**Crystals of space group R32, minimum direct gaps**

We calculated minimum direct gaps for 14 crystals of space group R32 with HSE06, running VASP. The values follow. All calculations use structures relaxed with PBE. Mean atomic masses come from the formulas, not from the calculations.

```
crystal     minimum direct gap (eV)  mean atomic mass (u)
Be2TlBO3F2                      6.5                  35.5
LaGa3B4O12                      6.3                  29.2
TiO2                            5.4                  26.6
LaIn3B4O12                      5.3                  35.9
CaZrAl2O6                       5.2                  28.1
SrZrAl2O6                       5.0                  32.9
ZrAl2PbO6                       4.1                  44.8
SnO2                            3.7                  50.2
LaSc2BiO6                       2.9                  53.4
SrSc2SnO6                       2.8                  39.2
SnPbO3                          2.5                  74.8
SiPbO3                          1.7                  56.7
SrSnBi2O6                       1.6                  72.0
PbTiO3                          1.4                  60.6
```

A higher mean atomic mass tends to go with a smaller minimum direct gap, with some exceptions. The tendency fails for Be2TlBO3F2 and CaZrAl2O6: mean atomic mass 35.5 u against 28.1 u, minimum direct gap 6.5 eV against 5.2 eV. The crystal with the higher mean atomic mass, Be2TlBO3F2, has the larger minimum direct gap. The minimum direct gap is largest for Be2TlBO3F2 and smallest for PbTiO3.